Distance to the site's neighbours and change in volume per atom for a set of point defects in crystals that contain selenium

We report calculated distance to the site's neighbours and change in volume per atom for 16 point defects in crystals that contain selenium. Calculations used r2SCAN in VASP 6.6.1.

| crystal | crystal structure | defect | mean distance to neighbours (Å) | change in volume (%) |
|---|---|---|---|---|
| MgCr5Se8 | F-43m | Cl-doped, cell of 28 atoms | 2.5829 | 0.468 |
| In2CuAsSe2 | I-4m2 | Sb-doped, cell of 30 atoms | 2.6558 | 1.383 |
| Rb2Pd3Se4 | Fddd | Ni-doped, cell of 36 atoms | 2.3431 | -0.822 |
| NaCrSe2 | R-3m | 14.3% Mg | 2.6946 | 0.858 |
| Na2Ag2TeSe | P4mm | Br-doped, cell of 24 atoms | 3.3410 | 5.952 |
| Zn4Hg2TeSe5 | P3m1 | 25% Tl | 2.9102 | 1.624 |
| ZnCu2GeSe4 | I-42m | 25% Pb | 2.8742 | 10.889 |
| Pb7SeS6 | R-3m | 5.56% Br | 3.2122 | 1.298 |
| BiSeI | Pnma | Te-doped, cell of 24 atoms | 3.1298 | -0.466 |
| Cd3Hg2Te3Se2 | R3m | Sb-doped, cell of 30 atoms | 2.7540 | -0.358 |
| MgZnSe2 | I-42d | Sb-doped, cell of 32 atoms | 2.8418 | 2.478 |
| Mg5Te3Se2 | R-3m | Mn-doped, cell of 30 atoms | 2.8535 | -0.214 |
| Sb4Te5Se | P-1 | Ge-doped, cell of 30 atoms | 2.9959 | -2.206 |
| ZnCu2GeSe2S2 | Pmn2_1 | 12.5% I | 2.7043 | 3.853 |
| Cd3HgSe2S2 | Pmm2 | Sb-doped, cell of 32 atoms | 2.7317 | 1.892 |
| Ag2Se | P2_12_12_1 | Hg-doped, cell of 24 atoms | 3.0892 | 1.731 |

Within this table, change in volume per atom does not follow distance to the site's neighbours in any evident way. ZnCu2GeSe4 with 25% Pb and Mn-doped Mg5Te3Se2 have nearly equal distance to the site's neighbours (2.8742 Å and 2.8535 Å) but clearly different change in volume per atom (10.889 % and -0.214 %). Br-doped Na2Ag2TeSe has the largest distance to the site's neighbours in the table (3.3410 Å), and Ni-doped Rb2Pd3Se4 has the smallest distance to the site's neighbours (2.3431 Å).